Values of defect formation energy, outward shift of the neighbours and maximum shift of a host atom obtained for point defects in crystals that contain indium

For 7 point defects in crystals that contain indium, the defect formation energy, outward shift of the neighbours and maximum shift of a host atom were calculated with r2SCAN using the unnamed plane-wave code, and the results are given in the following table.

```
crystal	crystal structure	defect	defect formation energy (eV)	mean outward shift of neighbours (Å)	max. shift of a host atom (Å)
Na3InP2O8	C2/m	O vacancy (site 1 of 3), cell of 41 atoms	4.78	-0.2	0.240
Al6InSb7	R3m	Sb vacancy (site 6 of 7), cell of 41 atoms	3.89	-0.3	0.765
GaInAsP	Pmm2	Ga-on-As antisite (next to 4 Ga), cell of 24 atoms	2.34	0.0	0.043
InCu3O2	R-3m	In vacancy, cell of 23 atoms	0.68	-0.1	0.066
In4CuAg	I422	In-on-Cu antisite, cell of 24 atoms	0.34	0.1	0.155
Al2In2Sb3As	Pm	Al-on-In antisite (site 4 of 4), cell of 32 atoms	-0.18	-0.1	0.119
Sc3AlIn2N6	P31m	Al-on-In antisite, cell of 36 atoms	-2.41	-0.2	0.232
```

On the whole, where the maximum shift of a host atom was larger, the outward shift of the neighbours was smaller. One exception was the In-on-Cu antisite in In4CuAg, whose maximum shift of a host atom of 0.155 Å was larger than the 0.066 Å of the In vacancy in InCu3O2, while its outward shift of the neighbours, 0.1 Å, was larger than that of the In vacancy in InCu3O2, -0.1 Å. No crystal in the table exceeded the In-on-Cu antisite in In4CuAg in outward shift of the neighbours (0.1 Å), and none fell below the Sb vacancy in Al6InSb7 (-0.3 Å). Each defect was neutral, and its energy was defined for atoms exchanged with the pure elements.